We calculate volume per atom and formation energy for 6 crystals that contain tantalum with RPBE, using VASP, and list them below. The atomic mass column needs no calculation. Each value derives from the formula.

| crystal | structure | volume per atom (Å³) | mean atomic mass (u) | formation energy (eV/atom) |
|---|---|---|---|---|
| TaAl2 | P6_222 | 17.2 | 78.3 | -0.0670 |
| TaBiN2Cl2 | Cmmm | 19.7 | 81.5 | -0.2777 |
| TaNbP2 | P-6 | 18.6 | 84.0 | -0.3971 |
| TaNbN2 | Pmm2 | 11.2 | 75.5 | -0.9444 |
| Ta3NbN4 | C2 | 11.1 | 86.5 | -0.9517 |
| LuTaO4 | P-4m2 | 11.6 | 70.0 | -2.9091 |

Crystals with a higher formation energy tend to have a larger volume per atom as well. Exceptions exist, among them TaAl2 and TaBiN2Cl2. The formation energy of TaAl2 is higher (-0.0670 eV/atom versus -0.2777 eV/atom), while its volume per atom is smaller (17.2 Å³ versus 19.7 Å³).

Volumes from RPBE tend to run slightly above measured values. Densities therefore come out slightly low.